## Computed mean nearest-neighbour distance and lattice parameter b for crystals of space group Ccce

The table brings together 15 crystals of space group Ccce and their mean nearest-neighbour distance and lattice parameter b, every figure the result of a calculation with PET-MAD-S 1.6, run in UPET.

```
crystal,mean nearest-neighbour distance (Å),b (Å)
PtGe4,2.57,10.31
AuSi4,2.43,10.41
AuGe4,2.60,10.85
IrSn4,2.75,11.51
PtSn4,2.80,11.62
PdSn4,2.81,11.69
AuSn4,2.88,12.01
In4Cu,2.71,12.13
In4Au,2.84,12.29
PdPb4,2.91,12.40
AuPb4,2.99,12.51
PtPb4,2.91,12.55
AuBi4,2.97,12.91
Cd4Au,2.82,12.99
Ag4Bi,2.85,15.13
```

The mean nearest-neighbour distance spans the range from 2.43 Å for AuSi4 to 2.99 Å for AuPb4. The lattice parameter b and the mean nearest-neighbour distance move together for most of these crystals, a larger lattice parameter b generally coming with a larger mean nearest-neighbour distance. The trend is not without exceptions. The lattice parameter b of Cd4Au is larger than that of PdPb4, 12.99 Å compared with 12.40 Å, but the mean nearest-neighbour distance of Cd4Au is smaller: 2.82 Å against 2.91 Å. Where only one element changes, going down a group of the periodic table, the mean nearest-neighbour distance climbs each time (PtGe4 2.57 Å, PtSn4 2.80 Å, PtPb4 2.91 Å).